We calculated the effective electron mass, effective hole mass and band gap of 7 crystals that contain silicon with TASK, using VASP. The results are summarized in the table. Structural relaxation was done beforehand, with HSE06. The mean atomic mass is not a result of the calculations. It follows directly from the formula.

\begin{tabular}{lrrrr}
\hline
crystal & electron mass (mₑ) & hole mass (mₑ) & mean atomic mass (u) & band gap (eV) \\
\hline
SiC (P6\_3mc) & 0.3 & 0.6 & 20 & 2.953 \\
Si3N4 (P6\_3/m) & 0.5 & 1.0 & 20 & 6.024 \\
Hf3Si3N8 (C2) & 0.7 & 2.9 & 52 & 2.830 \\
ZnAlGaSiAs4 (I-4) & 0.3 & 0.3 & 61 & 2.210 \\
ZnGa2SiAs4 (I-42m) & 0.2 & 0.2 & 67 & 1.703 \\
Si5SnN8 (Pm) & 0.6 & 1.2 & 27 & 4.438 \\
Si2N2O (Cmc2\_1) & 0.5 & 2.1 & 20 & 7.411 \\
\hline
\end{tabular}

The effective electron mass ranges from 0.2 mₑ for ZnGa2SiAs4 to 0.7 mₑ for Hf3Si3N8. In most cases, a crystal whose effective hole mass is larger also has a larger effective electron mass.

Compare Si2N2O with Si5SnN8: the effective hole mass is 2.1 mₑ for Si2N2O and 1.2 mₑ for Si5SnN8, so Si2N2O has the larger effective hole mass. Its effective electron mass, however, is smaller, 0.5 mₑ against 0.6 mₑ. On average, the effective electron mass is 0.6 mₑ for the 4 crystals that contain nitrogen, and 0.3 mₑ for the rest.